Listed here are 12 crystals of space group Immm that contain nitrogen with their mean nearest-neighbour distance and lattice parameter b, as calculated with PET-OMat-S+D3(BJ) in UPET 0.3.1.

```
crystal   mean nearest-neighbour distance (Å)   b (Å)
Sc4AlN5                                2.1681  4.4442
Lu2In3N5                               2.3338  4.7209
GaIn2N3                                2.2154  4.5755
Sc3In2N5                               2.2503  4.5670
Sc2AlN3                                2.1221  4.4239
Sc4InN5                                2.2268  4.5205
Sc2InN3                                2.2302  4.5493
Al2InN3                                2.0410  4.3280
Sc3Al2N5                               2.1010  4.3923
Al2GaN3                                2.0256  4.1060
Sc2GaN3                                2.1727  4.4771
Y2InN3                                 2.3912  4.8464
```

A larger lattice parameter b mostly goes with a larger mean nearest-neighbour distance in this table. GaIn2N3 has a larger lattice parameter b than Sc2InN3 (4.5755 Å against 4.5493 Å), yet its mean nearest-neighbour distance is smaller: 2.2154 Å against 2.2302 Å. In the series Sc2AlN3 4.4239 Å, Sc2GaN3 4.4771 Å, Sc2InN3 4.5493 Å a single element is replaced by the next one down its group each time, and each replacement raises the lattice parameter b.